Listed below are the calculated band gaps of 17 crystals of four elements. The calculations were done with mBJ in VASP. All structures were taken from an earlier relaxation with r2SCAN. The column with the mean atomic mass contains no calculated values. These follow from the formula of each crystal.

| crystal | mean atomic mass (u) | band gap (eV) |
|---|---|---|
| HgPbTeSe (R3m) | 153.59 | 0.62 |
| CaMgSi2O6 (C2/c) | 21.65 | 7.32 |
| CuBiSeO (P4/nmm) | 91.87 | 0.78 |
| Sr2ZrTiO6 (I4/m) | 41.03 | 3.59 |
| Rb2InAgCl6 (Fm-3m) | 60.63 | 2.45 |
| NaLaSn2O6 (P4/mmm) | 49.53 | 3.11 |
| Ge2PbTe2Se (Cm) | 114.44 | 0.70 |
| Ca2ZrTiO6 (P4/mmm) | 31.52 | 3.41 |
| Y6ScInN8 (P2/m) | 50.33 | 1.43 |
| LaAl2BiO6 (R32) | 49.78 | 3.73 |
| Y2Sc3In3N8 (Pm) | 48.07 | 1.74 |
| Cu2HgSnTe4 (Fmm2) | 119.60 | 0.00 |
| ZrHfN2O (Cm) | 62.75 | 2.65 |
| LaLuY2O6 (Pm) | 58.77 | 4.92 |
| NaTi2BiO6 (R3) | 42.37 | 3.26 |
| Ba2LaRuO6 (P-1) | 61.06 | 1.62 |
| Bi3SbTe5Se (Cm) | 146.57 | 0.79 |

Among the crystals in the table, CaMgSi2O6 has the largest band gap (7.32 eV) and Cu2HgSnTe4 has the smallest band gap (0.00 eV). In most cases, a higher mean atomic mass goes together with a smaller band gap. A comparison of ZrHfN2O with Y6ScInN8 runs against this tendency: ZrHfN2O has a higher mean atomic mass (62.75 u against 50.33 u), and yet its band gap, 2.65 eV, is larger than the 1.43 eV of Y6ScInN8. The mean band gap is 0.53 eV for the 4 crystals that contain tellurium and 3.08 eV for all other entries.